## Calculated density and mean nearest-neighbour distance for crystals that contain zinc

For 13 crystals that contain zinc, MACE-MPA-0 calculations in MACE 0.3.16 yield the density and mean nearest-neighbour distance shown in the table. The mean atomic mass does not come from the calculations. It follows directly from the formula.

```
crystal,structure,density (g/cm³),mean atomic mass (u),mean nearest-neighbour distance (Å)
TiZn2Pd,Heusler,8.0,71.26,2.68
V4Zn5,I4/mmm,7.0,58.96,2.56
MgZnCd2Sn4O12,R3,6.5,49.07,2.09
Zn2CdO3,P3m1,5.8,48.53,2.04
Zn4Ga2O7,P6_3/mmc,5.6,39.46,1.99
MgZn2CdO4,P3m1,5.1,41.43,2.02
Zn2PBr,R-3m,5.1,60.41,2.60
Ti3ZnCdO8,R3m,4.6,34.57,1.98
Zn2GaAgS4,I-42m,4.3,54.57,2.36
MgZnO2,Pmc2_1,4.1,30.42,1.99
Mg2Zn2TeSe2S,Fmm2,4.0,62.12,2.48
CaZnO2,R3m,3.8,34.36,2.07
Ca3ZnO4,Imm2,3.3,31.20,2.17
```

Crystals with a larger mean nearest-neighbour distance mostly have a higher mean atomic mass as well. Compare Ca3ZnO4 and MgZn2CdO4. The mean nearest-neighbour distance of Ca3ZnO4 is larger, 2.17 Å against 2.02 Å, yet its mean atomic mass of 31.20 u is lower than the 41.43 u of MgZn2CdO4. The mean nearest-neighbour distance ranges from 1.98 Å for Ti3ZnCdO8 up to 2.68 Å for TiZn2Pd. Calculations like these leave open whether every listed crystal can be made, and some exist only on paper.